We calculate the band gap and effective electron mass of 17 crystals that contain rubidium. We use PBE and run the calculations in CP2K 2026.2. The table below shows the results. The mean atomic mass is not a calculated result. It follows from the formula alone. Measured band gaps are usually larger than those calculated with PBE.

| crystal | structure | mean atomic mass (u) | band gap (eV) | electron mass (mₑ) |
|---|---|---|---|---|
| Rb3NaMg4F12 | Im-3m | 30 | 6.6 | 0.48 |
| RbClO4 | F-43m | 31 | 5.0 | 0.60 |
| RbCaScN2 | P-4m2 | 40 | 1.2 | 0.42 |
| RbZnF3 | cubic perovskite | 42 | 3.6 | 0.46 |
| Rb2ClF | Pma2 | 56 | 4.6 | 0.47 |
| RbLaZrHfO6 | Cm | 59 | 3.2 | 0.67 |
| RbYS2 | R-3m | 60 | 2.3 | 0.54 |
| RbBSe3 | P2_1/c | 67 | 1.4 | 0.83 |
| Rb2S | antifluorite | 68 | 2.0 | 0.34 |
| RbAgS | I4/mmm | 75 | 1.7 | 0.47 |
| RbLaHf2S6 | P4/mmm | 77 | 0.4 | 0.25 |
| Rb2SnBr6 | Fm-3m | 85 | 1.0 | 0.36 |
| Rb5AgSe3 | P-62m | 86 | 0.8 | 0.25 |
| Rb2Pd3Se4 | Fddd | 90 | 0.9 | 0.81 |
| Rb5AuSe3 | P-62m | 96 | 0.6 | 0.24 |
| Rb2SnPbBr6 | P4/mmm | 98 | 1.0 | 0.18 |
| RbPbBr3 | cubic perovskite | 106 | 1.6 | 0.21 |

The table shows a trend. The band gap is usually smaller in crystals whose mean atomic mass is higher. An exception is RbPbBr3 against RbLaHf2S6: RbPbBr3 has the higher mean atomic mass of the two (106 u against 77 u), yet its band gap of 1.6 eV is larger than that of RbLaHf2S6 (0.4 eV). RbYS2 and RbCaScN2 also break the trend. RbYS2 has the higher mean atomic mass, 60 u against 40 u. Yet its band gap is larger than that of RbCaScN2, 2.3 eV against 1.2 eV. RbLaHf2S6 shows the smallest band gap, 0.4 eV. Rb3NaMg4F12 shows the largest, 6.6 eV. The 3 crystals that contain fluorine have a mean band gap of 4.9 eV. The others have a mean of 1.6 eV.